## Point defects in crystals that contain silicon: change in volume per atom and distance to the site's neighbours

Using CP2K at the LDA level, the change in volume per atom and distance to the site's neighbours were obtained for 16 point defects in crystals that contain silicon. They are listed below.

```
crystal   crystal structure                                            defect  change in volume (%)  mean distance to neighbours (Å)
CaIn2Si2               P4mm                                            25% Mg                -1.481                            2.985
SiSn                   P3m1                                          16.7% Mg                 3.382                            2.823
Ti4Si7Ge                 C2                                          4.76% Ga                 0.669                            2.675
Si                     Ia-3                                          3.12% Bi                 2.175                            2.658
Si2Ge                    Cm                                          6.25% Mg                 2.151                            2.560
Si5GeSn2                R3m                        As-doped, cell of 48 atoms                 0.578                            2.545
SiGe                  P-3m1                                          4.17% Pb                 1.291                            2.520
Si11Ge3                  Cm                        Sn-doped, cell of 28 atoms                 1.600                            2.516
Si4Ge3Sn               Pmm2    25% P, +4.5% biaxial strain in the (010) plane                -1.038                            2.478
Si3Ge5                 P3m1                        As-doped, cell of 32 atoms                 0.347                            2.445
Si3Sn                  P3m1                        Ga-doped, cell of 36 atoms                -1.361                            2.369
Si7Ge                  Pmm2                         P-doped, cell of 32 atoms                -1.151                            2.316
Si3C                  P-4m2  8.33% P, +1.2% biaxial strain in the (001) plane                -1.409                            2.278
Si4Ge7Sn               P3m1                         B-doped, cell of 36 atoms                -2.522                            2.169
Si3Ge2                  R3m                                           16.7% B                -7.848                            2.146
Si7GeSn2                 Cm                                           14.3% B                -8.279                            2.142
```

The distance to the site's neighbours ranges from 2.142 Å for Si7GeSn2 with 14.3% B to 2.985 Å for CaIn2Si2 with 25% Mg. On the whole, the distance to the site's neighbours is larger where the change in volume per atom is larger. Compare Sn-doped Si11Ge3 with CaIn2Si2 with 25% Mg: the change in volume per atom is 1.600 % and -1.481 % respectively, so Sn-doped Si11Ge3 has the larger change in volume per atom, yet its distance to the site's neighbours is smaller (2.516 Å against 2.985 Å). The mean distance to the site's neighbours is 2.410 Å over the 11 crystals that contain germanium and 2.623 Å over the remainder.